Mean nearest-neighbour distance, density and band gap of crystals of space group P2_1/m that contain sulfur

For 11 crystals of space group P2_1/m that contain sulfur I give here the mean nearest-neighbour distance, density and band gap. The values come from my own calculations with PBEsol, run in GPAW. The mean atomic mass in the table is not a result of the calculations. It follows directly from the formula.

| crystal | mean atomic mass (u) | mean nearest-neighbour distance (Å) | density (g/cm³) | band gap (eV) |
|---|---|---|---|---|
| AgBi2S3Br | 100.3 | 2.72 | 7.15 | 0.6 |
| In2BiSbSe2S2 | 97.8 | 2.87 | 6.43 | 0.0 |
| Cs2HfS3 | 90.1 | 2.76 | 5.25 | 1.5 |
| Sn2SeS | 87.1 | 2.67 | 5.88 | 0.5 |
| InBiS3 | 84.0 | 2.64 | 5.63 | 1.2 |
| AgAsSeS | 73.5 | 2.61 | 6.30 | 0.0 |
| AlBiS3 | 66.4 | 2.48 | 4.79 | 1.3 |
| BaSeS3 | 62.5 | 2.41 | 4.01 | 0.8 |
| Rb2Li2SeS | 49.3 | 2.79 | 3.36 | 2.6 |
| RbHS | 39.5 | 1.91 | 2.58 | 3.0 |
| NaHS | 18.7 | 1.77 | 1.88 | 3.1 |

A larger mean nearest-neighbour distance mostly goes with a higher mean atomic mass in this table. Compare Rb2Li2SeS and InBiS3. Although the mean nearest-neighbour distance of Rb2Li2SeS (2.79 Å) is larger than that of InBiS3 (2.64 Å), the mean atomic mass of Rb2Li2SeS (49.3 u) is lower than that of InBiS3 (84.0 u). Cs2HfS3 and Rb2Li2SeS have nearly the same mean nearest-neighbour distance, 2.76 Å and 2.79 Å, but clearly different mean atomic masses: 90.1 u and 49.3 u.